### Calculated density, volume per atom and formation energy of crystals of space group R32

Calculations with PBEsol in VASP 6.6.1 gave the density, volume per atom and formation energy shown here for 14 crystals of space group R32. Mean atomic masses are taken from the formulas, not from the calculations.

```
crystal	density (g/cm³)	mean atomic mass (u)	volume per atom (Å³)	formation energy (eV/atom)
AgP2HO6	5.580	26.7	7.940	-0.887
SrZrAl2O6	5.360	32.9	10.187	-3.134
Na2TaNO6	3.880	33.7	14.418	-1.380
Si5Sn	4.136	43.2	17.340	0.349
Na3LiTa4O12	7.101	49.6	11.595	-2.726
BaSc2HfO6	6.440	50.2	12.938	-3.298
Mn3Fe8Co	9.359	55.9	9.914	-0.032
LiAgOs2O6	9.304	59.1	10.552	-0.989
ScBiO3	7.228	60.4	13.874	-2.377
LiAgBi2O6	8.048	62.9	12.973	-0.945
InBiO3	8.438	74.4	14.634	-1.406
Zr3Mo3Si2	7.719	77.2	16.609	-0.337
Ta2MoN3	13.286	83.3	10.413	-1.089
Ni6BiSb5	9.419	97.5	17.189	-0.273
```

The density is highest for Ta2MoN3 (13.286 g/cm³) and lowest for Na2TaNO6 (3.880 g/cm³). Crystals with a higher mean atomic mass tend to have a higher density. The tendency does not hold in every case. Compare Zr3Mo3Si2 and Mn3Fe8Co: the former has the higher mean atomic mass (77.2 u against 55.9 u), but its density is lower (7.719 g/cm³ against 9.359 g/cm³). The lower density of Zr3Mo3Si2, despite its heavier atoms, follows from the space they occupy. The volume per atom is 16.609 Å³, compared with 9.914 Å³ for Mn3Fe8Co. Na2TaNO6 and AgP2HO6 also depart from the tendency. Na2TaNO6 has the higher mean atomic mass (33.7 u vs. 26.7 u) but the lower density (3.880 g/cm³ vs. 5.580 g/cm³). That Na2TaNO6 is less dense than AgP2HO6 despite heavier atoms is due to the volume per atom, which is 14.418 Å³ in Na2TaNO6 and 7.940 Å³ in AgP2HO6.